### Point defects in crystals that contain germanium, calculated maximum shift of a host atom, defect formation energy, outward shift of the neighbours and density of states near the Fermi level

Listed here are 8 point defects in crystals that contain germanium and their maximum shift of a host atom, defect formation energy, outward shift of the neighbours and density of states near the Fermi level, each value calculated by Quantum ESPRESSO 7.5 with PBE.

```
crystal     crystal structure                                                                      defect  max. shift of a host atom (Å)  defect formation energy (eV)  mean outward shift of neighbours (Å)  DOS within 0.4 eV of the Fermi level (states/eV per atom)
BaAlGe                  P-6m2                                                Ge vacancy, cell of 23 atoms                          0.124                           2.3                                 -0.12                                                        0.6
W2Si3Ge                  Amm2            Ge-on-Si antisite (next to 3 Ge, 2 Si and 5 W), cell of 36 atoms                          0.030                           0.7                                  0.02                                                        0.2
Pd6Si2Ge                   P3                           Ge-on-Si antisite (site 2 of 2), cell of 27 atoms                          0.061                           0.6                                  0.04                                                        0.2
Si2GeC                  P-4m2  Ge-on-Si antisite, −1% biaxial strain in the (001) plane, cell of 32 atoms                          0.083                           0.6                                  0.08                                                        0.2
GeSn              zinc blende                                         Sn-on-Ge antisite, cell of 32 atoms                          0.128                           0.1                                  0.13                                                        0.1
Si3GeSn2C4                 Cm                  Ge-on-Sn antisite (next to 3 C and 1 Ge), cell of 30 atoms                          0.269                          -0.5                                 -0.03                                                        0.1
GePb              zinc blende                                         Ge-on-Pb antisite, cell of 32 atoms                          0.215                          -0.7                                 -0.22                                                        0.2
PdIrGe                 P4/nmm                                         Pd-on-Ir antisite, cell of 24 atoms                          0.260                          -0.8                                 -0.04                                                        0.6
```

On the whole, defect formation energy runs against maximum shift of a host atom: the larger the maximum shift of a host atom, the lower the defect formation energy, with exceptions. One exception: the maximum shift of a host atom of the Ge vacancy in BaAlGe is larger than that of the Ge-on-Si antisite in Pd6Si2Ge, 0.124 Å against 0.061 Å, yet its defect formation energy, 2.3 eV, is higher than 0.6 eV. Maximum shift of a host atom spans from 0.030 Å for the Ge-on-Si antisite in W2Si3Ge to 0.269 Å for the Ge-on-Sn antisite in Si3GeSn2C4. Each defect is neutral, and its energy is for atoms exchanged with the pure elements.